This table gives calculated gap between filled and empty levels and maximum atomic spin moment for 6 point defects in crystals that contain potassium. The method is B3LYP, and the program is VASP. The structures used here come from an earlier relaxation with PBE.

```
crystal    crystal structure                        defect  gap between filled and empty levels (eV)  max. spin moment of an atom (μB)
K3Ta2NbO9              P-3m1  Ta vacancy, cell of 29 atoms                                      0.00                              0.89
CsKPdBr4                Pmmm  Br vacancy, cell of 27 atoms                                      1.97                              0.68
KSbSe2                  P2/c    Bi-doped, cell of 32 atoms                                      1.35                              0.53
K3Au3Sb2                R-3m    Cd-doped, cell of 32 atoms                                      0.39                              0.04
KCl                rock salt  Cl vacancy, cell of 31 atoms                                      1.31                              0.01
RbKIBr                P4/mmm                      12.5% Ba                                      0.00                              0.01
```

No clear connection between the gap between filled and empty levels and the maximum atomic spin moment appears among these crystals.